### Mean nearest-neighbour distances for crystals that contain titanium, as calculated

For 18 crystals that contain titanium, the table gives the mean nearest-neighbour distances. These are calculated values, obtained with PET-OMat-S in UPET 0.3.1. We include the mean atomic mass for reference. It comes from the chemical formula, not from the calculations.

```
crystal       structure  mean atomic mass (u)  mean nearest-neighbour distance (Å)
Ti5Sn3         P6_3/mcm                  74.4                                 2.75
HfTiGe2            Pmma                  92.9                                 2.71
TiSn3Se4S4          R3m                  70.7                                 2.57
Ti3Ir3Si2Ge       P-62m                  94.3                                 2.51
TiCo5               R32                  57.1                                 2.49
HfTiRu4Si4       P4/mmm                  74.3                                 2.48
TiNbCo4          P4_122                  62.8                                 2.48
TiPdSi2          Pmc2_1                  52.6                                 2.47
Ti2NiPtSi4           Pm                  57.7                                 2.41
Ti4AlCdC2         P-6m2                  44.4                                 2.33
Ti2TaCrC2      P6_3/mmc                  58.8                                 2.24
ZrHfTiN3           I4mm                  59.9                                 2.19
Ti2SiC             Pmmn                  34.0                                 2.19
Ti2CN              Imm2                  30.4                                 2.15
Ti5C2N3            C2/m                  30.5                                 2.12
Y4Ti2MnCuO12        P-1                  38.1                                 2.03
Ti3VO8             C222                  26.9                                 1.95
ZrTiSi2O8            P1                  26.9                                 1.69
```

The mean nearest-neighbour distance ranges from 1.69 Å for ZrTiSi2O8 up to 2.75 Å for Ti5Sn3. On the whole, the mean nearest-neighbour distance is larger where the mean atomic mass is higher, although this is a tendency and not a strict rule. One exception: ZrHfTiN3 has a higher mean atomic mass than TiPdSi2 (59.9 u against 52.6 u), while its mean nearest-neighbour distance is smaller (2.19 Å against 2.47 Å). The same kind of exception appears with Ti3Ir3Si2Ge and Ti5Sn3. Here Ti3Ir3Si2Ge is the one with the higher mean atomic mass, 94.3 u as opposed to 74.4 u, yet the mean nearest-neighbour distance of Ti3Ir3Si2Ge, 2.51 Å, is smaller than the 2.75 Å found for Ti5Sn3.